A table of films with (010) faces that contain sulfur with their band gap, electron affinity and ionisation energy

Below are the band gap, electron affinity and ionisation energy of 8 films with (010) faces that contain sulfur. We calculated them with LDA, using CP2K. Structural relaxation was done first, with PBEsol, not with the method used for the values here.

| crystal | crystal structure | film | band gap (eV) | electron affinity (eV) | ionisation energy (eV) |
|---|---|---|---|---|---|
| Ge5Te4S(010) | Cm | 8.2 Å | 0.7 | 4.213 | 4.864 |
| Ge3TeSeS(010) | Cm | 5.9 Å | 0.6 | 4.326 | 4.906 |
| Ge5Te2Se2S(010) | Cm | 8.0 Å | 0.7 | 4.222 | 4.928 |
| Pb5Te2Se2S(010) | R3m | 4.4 Å | 1.3 | 3.749 | 5.048 |
| NaBS2(010) | P2_1/c | 8.2 Å | 2.0 | 3.074 | 5.112 |
| Ga10Hg5Se6S4(010) | – | 9 Å, S at the surface | 0.8 | 4.350 | 5.181 |
| GaCuSeS(010) | Cc | 15.4 Å | 0.8 | 4.433 | 5.253 |
| Ga2S3(010) | Cc | 12.8 Å | 1.5 | 4.403 | 5.874 |

On the whole, a crystal with a larger band gap also has a higher ionisation energy. This is a tendency, not a law. NaBS2(010) and GaCuSeS(010) break the pattern. With 2.0 eV against 0.8 eV, NaBS2(010) has the larger band gap. Its ionisation energy of 5.112 eV is lower than the 5.253 eV of GaCuSeS(010).